Crystals that contain cobalt, with mean nearest-neighbour distance and density

Given below are mean nearest-neighbour distance and density of 12 crystals that contain cobalt, as calculated with PBEsol using Quantum ESPRESSO. No calculation was needed for the mean atomic mass, which follows directly from the formula.

| crystal | mean nearest-neighbour distance (Å) | density (g/cm³) | mean atomic mass (u) |
|---|---|---|---|
| Co3S4 (Fd-3m) | 2.1286 | 5.3 | 44 |
| CoPd2Si6 (Immm) | 2.3434 | 5.6 | 49 |
| CoPtRu2Si8 (R3m) | 2.3703 | 6.5 | 57 |
| Co2PF (R-3m) | 2.2128 | 6.9 | 42 |
| CoNiSiGe (Pmc2_1) | 2.2807 | 7.4 | 55 |
| Zr2CoCu (Pm) | 2.6226 | 7.7 | 76 |
| CoPdO2 (R-3m) | 1.9118 | 8.1 | 49 |
| Fe2Co5Ni2Si (P4/mmm) | 2.3792 | 9.1 | 55 |
| CoRh (WC type) | 2.5649 | 10.9 | 81 |
| Hf2Co4SiGe (P4/mmm) | 2.4870 | 11.2 | 87 |
| Co7W3Mo3 (R3m) | 2.4592 | 13.0 | 96 |
| TaCo6W (P-6m2) | 2.4515 | 13.2 | 90 |

Where the mean atomic mass is higher, the mean nearest-neighbour distance is usually larger as well. The trend is not followed by Co7W3Mo3 and Zr2CoCu. The mean atomic mass of Co7W3Mo3 is higher (96 u, against 76 u for Zr2CoCu), while the mean nearest-neighbour distance of Co7W3Mo3, at 2.4592 Å, is smaller than the 2.6226 Å of Zr2CoCu. A further exception is found for CoPdO2 and Co2PF: CoPdO2 has the higher mean atomic mass (49 u against 42 u), yet its mean nearest-neighbour distance is smaller than that of Co2PF (1.9118 Å against 2.2128 Å). The largest mean nearest-neighbour distance is found for Zr2CoCu (2.6226 Å), the smallest for CoPdO2 (1.9118 Å).